# Crystals of space group R-3: band gaps

For 13 crystals of space group R-3, band gaps were calculated with PBEsol, using GPAW. The table gives the results. Geometries were taken from PBE relaxations done before these calculations. Mean atomic masses come from the formulas, not from the calculations.

| crystal | mean atomic mass (u) | band gap (eV) |
|---|---|---|
| WTeSe6 | 98.16 | 0.00 |
| GaInSe3 | 84.29 | 0.00 |
| WTeS6 | 62.98 | 0.00 |
| PdPt3Bi8 | 196.96 | 0.00 |
| GaInS3 | 56.14 | 0.19 |
| La2TiSnO6 | 54.04 | 1.36 |
| ZrMnB2O6 | 26.38 | 1.94 |
| CaPtB2O6 | 35.28 | 2.16 |
| TlSbO3 | 74.83 | 2.47 |
| ScGaO3 | 32.54 | 4.20 |
| CsAsF6 | 40.23 | 4.88 |
| CsNbF6 | 42.48 | 5.43 |
| Al2O3 | 20.39 | 5.48 |

As a rule, where the band gap is larger, the mean atomic mass is lower. CsNbF6 and ZrMnB2O6 go against this. CsNbF6 has the larger band gap (5.43 eV against 1.94 eV), yet its mean atomic mass is higher: 42.48 u against 26.38 u. Likewise, TlSbO3 does not follow the rule when set against La2TiSnO6. Its band gap is larger (2.47 eV against 1.36 eV), but its mean atomic mass is higher (74.83 u against 54.04 u).